# Table of electron affinity, ionisation energy and band gap for films with (110) faces

Calculated electron affinity, ionisation energy and band gap are given below for 18 films with (110) faces. All values were obtained with PBE+D3 using GPAW. Structural relaxation was carried out separately, with PBEsol, before these values were calculated.

```
crystal        crystal structure                     film  electron affinity (eV)  ionisation energy (eV)  band gap (eV)
CdO(110)             zinc blende                   10.8 Å                   5.265                     5.7            0.4
Ga2AsP(110)                I-42d                    5.9 Å                   4.892                     5.2            0.3
AlAs(110)            zinc blende                   10.0 Å                   4.574                     5.3            0.8
ZnSnSbP(110)                   –    9 Å, P at the surface                   4.547                     4.9            0.3
InAs(110)            zinc blende                    6.4 Å                   4.483                     4.9            0.4
ZnSnP2(110)                I-42d                    7.9 Å                   4.471                     5.2            0.7
ZnSnSbAs(110)                  –   9 Å, As at the surface                   4.414                     4.7            0.3
InCuSe2(110)               I-42d                    8.2 Å                   4.317                     5.0            0.7
MgSiAs2(110)               I-42d                   12.6 Å                   4.265                     5.2            1.0
MgCdSe2(110)               I-42d                   12.7 Å                   4.066                     6.0            1.9
ZnSe(110)                      –  12 Å, Se at the surface                   3.813                     5.6            1.8
ZnCl2(110)                 I-42d                    7.8 Å                   3.782                     7.7            3.9
CdTe(110)            zinc blende                    9.2 Å                   3.773                     5.3            1.5
Zn3TeSe2(110)                  –  12 Å, Te at the surface                   3.519                     5.0            1.5
Si2N2O(110)               Cmc2_1                    9.4 Å                   3.012                     6.7            3.7
MgO(110)               rock salt                   17.9 Å                   2.424                     4.6            2.2
SnC(110)             zinc blende          5.3 Å, H-capped                   2.354                     4.7            2.3
LiCl(110)              rock salt                    5.4 Å                   1.384                     5.9            4.6
```

The electron affinity is largest for CdO(110), at 5.265 eV, and smallest for LiCl(110), at 1.384 eV. Where the band gap is larger, the electron affinity is usually smaller, although the relation is not strict. AlAs(110) and ZnSnSbAs(110) run against this trend. The band gap of AlAs(110) is larger (0.8 eV versus 0.3 eV), while its electron affinity is larger (4.574 eV versus 4.414 eV). Splitting the table, the 3 crystals that contain phosphorus give a mean electron affinity of 4.637 eV, while the others give 3.696 eV.